The mean nearest-neighbour distance, minimum optical phonon frequency, maximum zone-centre phonon frequency without LO shift and band gap given below for 7 crystals that contain bismuth come from calculations with r2SCAN in the unnamed code.

| crystal | mean nearest-neighbour distance (Å) | min. optical phonon at Γ (cm⁻¹) | max. phonon at Γ, no LO shift (cm⁻¹) | band gap (eV) |
|---|---|---|---|---|
| V2MnCoBi2 (R3m) | 2.4880 | 88.7 | 300 | 0.5 |
| NaBiO2 (C2/c) | 2.1714 | 75.3 | 495 | 1.5 |
| TaNbBi2O8 (P2) | 2.0017 | 55.2 | 757 | 2.7 |
| Sr2Ca2Bi2O (Imm2) | 2.8006 | 50.5 | 331 | 1.2 |
| ThBi2 (P4/nmm) | 3.2779 | 40.9 | 110 | 0.0 |
| In2BiAs (I-42d) | 2.7276 | 33.4 | 206 | 0.0 |
| GaIn2Bi3 (I-4m2) | 2.8488 | 26.3 | 177 | 0.0 |

For the 3 crystals that contain oxygen, the mean band gap comes to 1.8 eV, and for the rest it comes to 0.1 eV. The band gap and the maximum zone-centre phonon frequency without LO shift broadly rise together: a larger band gap usually comes with a higher maximum zone-centre phonon frequency without LO shift.